# Computed Young's modulus and Poisson's ratio of crystals of space group I-42m

For 14 crystals of space group I-42m, the Young's modulus and Poisson's ratio given here come from PET-OMat-S calculations run in UPET. The mean atomic mass needs no calculation of the crystal and is derived from the formula alone.

```
crystal        Young's modulus (GPa)  mean atomic mass (u)  Poisson's ratio
ZnGa2SnN4                      211.5                  47.4             0.26
In2CdSnP4                       79.2                  73.1             0.27
Li3BiO4                         75.0                  36.7             0.27
Fe2Co6Ni6PdPt                  218.9                  69.9             0.29
Na4Zn3HgAs4                     42.8                  65.7             0.30
Zn2InCuS4                       78.1                  54.7             0.31
Zn2AlAuTe4                      50.8                 108.1             0.31
Mg2InCuS4                       59.6                  44.4             0.33
CoCu2GeTe4                      36.9                  96.1             0.33
InCd2CuS4                       56.9                  66.4             0.34
K2Li2HfTiN4                     55.6                  37.4             0.35
NaGa2CuTe4                      31.0                  92.0             0.35
CdCu2PbTe4                      36.0                 119.6             0.36
Ag3PTe4                         31.2                 108.1             0.37
```

Crystals with a higher Young's modulus mostly have a lower Poisson's ratio, though not without exception. Mg2InCuS4 and Na4Zn3HgAs4 go against this tendency: Mg2InCuS4 has the higher Young's modulus (59.6 GPa against 42.8 GPa), yet its Poisson's ratio is higher (0.33 against 0.30). The Young's modulus of Fe2Co6Ni6PdPt, 218.9 GPa, is the highest Young's modulus listed, while that of NaGa2CuTe4, 31.0 GPa, is the lowest Young's modulus.